The table lists the linear thermal expansion coefficient at 300 K, Grüneisen parameter and formation energy of 7 crystals that contain sulfur, calculated with PET-OMAD-S in UPET.

```
crystal,structure,linear thermal expansion at 300 K (×10⁻⁶/K),Grüneisen parameter at 300 K,formation energy (eV/atom)
Sc4SeS3,Pm-3m,11.1,1.6,-1.930
K4Li4Se3S,I4mm,28.0,1.3,-1.230
NaLi3S2,Pn-3m,22.7,1.2,-1.221
K4Li4Te3S,I4mm,28.3,1.2,-1.104
AlCuS2,I-42d,6.4,0.8,-0.837
AlPS4,I-4,15.5,0.7,-0.577
Cd2TeS,Cm,4.6,0.5,-0.469
```

The formation energy ranges from −1.930 eV/atom for Sc4SeS3 to −0.469 eV/atom for Cd2TeS. In most pairs of crystals, the one whose Grüneisen parameter is larger has the lower formation energy.